**Band gap and formation energy across crystals of two elements, calculated values**

The table below lists the band gap and formation energy of 11 crystals of two elements, which I calculated with r2SCAN+D3(BJ) in GPAW 26.7.0. The mean atomic mass in the table is not a calculated result. It follows directly from the chemical formula.

```
crystal            band gap (eV)  formation energy (eV/atom)  mean atomic mass (u)
LiF (wurtzite)               8.5                      -3.121                  13.0
BaSe (rock salt)             2.3                      -2.384                 108.2
InS (C2/m)                   1.5                      -0.765                  73.4
BiS2 (C2/m)                  1.3                      -0.444                  91.0
InS (P-6m2)                  1.2                      -0.768                  73.4
WS3 (P4/ncc)                 1.1                      -0.497                  70.0
WSe3 (P4/ncc)                0.6                      -0.145                 105.2
WSe3 (P-42_1m)               0.5                      -0.029                 105.2
WAs2 (I4/mmm)                0.0                       0.253                 111.2
NbTe2 (CdI2 type)            0.0                      -0.513                 116.0
GaTe (NiAs type)             0.0                      -0.242                  98.7
```

I see a tendency for the formation energy to run against the band gap: where the band gap is larger, the formation energy is mostly lower. I find that WSe3 (P4/ncc) and NbTe2 break the tendency. WSe3 (P4/ncc) has the larger band gap (0.6 eV to 0.0 eV), while its formation energy, -0.145 eV/atom, is higher than that of NbTe2, -0.513 eV/atom.